The change in volume per atom and distance to the site's neighbours of point defects in crystals that contain magnesium

For 11 point defects in crystals that contain magnesium, the change in volume per atom and distance to the site's neighbours were calculated with rigid-ion Morse in LAMMPS, and the results are collected in the following table.

| crystal | crystal structure | defect | change in volume (%) | mean distance to neighbours (Å) |
|---|---|---|---|---|
| Mg3ZnSn2O8 | R-3m | Ge-doped, cell of 28 atoms | -2.409 | 1.734 |
| Mg2ZrO4 | Imma | Ti-doped, cell of 28 atoms | -2.144 | 1.967 |
| MgSnO3 | R-3 | Si-doped, cell of 40 atoms | -2.118 | 1.884 |
| Mg2GeO4 | spinel | Si-doped, cell of 56 atoms | -0.818 | 1.630 |
| MgZn4O5 | C2/m | Ni-doped, cell of 30 atoms | 0.095 | 2.092 |
| MgZnO2 | R3m | Ni-doped, cell of 28 atoms | 0.154 | 1.981 |
| Mg3Zn5O8 | Amm2 | 20% Ni | 0.241 | 1.976 |
| Mg2SiSnO6 | R3 | Ge-doped, cell of 70 atoms | 0.505 | 1.888 |
| MgGeO3 | R-3 | Mn-doped, cell of 40 atoms | 0.770 | 2.201 |
| MgZn3O4 | Amm2 | Mn-doped, cell of 32 atoms | 1.099 | 2.068 |
| MgZn2O3 | Imm2 | 10% Mn | 1.145 | 2.067 |

Crystals with a larger distance to the site's neighbours tend to have a larger change in volume per atom as well. The tendency does not hold for Ni-doped MgZn4O5 and Ge-doped Mg2SiSnO6. Here Ni-doped MgZn4O5 has the larger distance to the site's neighbours (2.092 Å, against 1.888 Å for Ge-doped Mg2SiSnO6), but its change in volume per atom, 0.095 %, is smaller than the 0.505 % found for Ge-doped Mg2SiSnO6. A similar exception is presented by Ti-doped Mg2ZrO4 relative to Si-doped Mg2GeO4. The distance to the site's neighbours of Ti-doped Mg2ZrO4 is larger (1.967 Å against 1.630 Å), while its change in volume per atom is smaller, with -2.144 % compared with -0.818 %.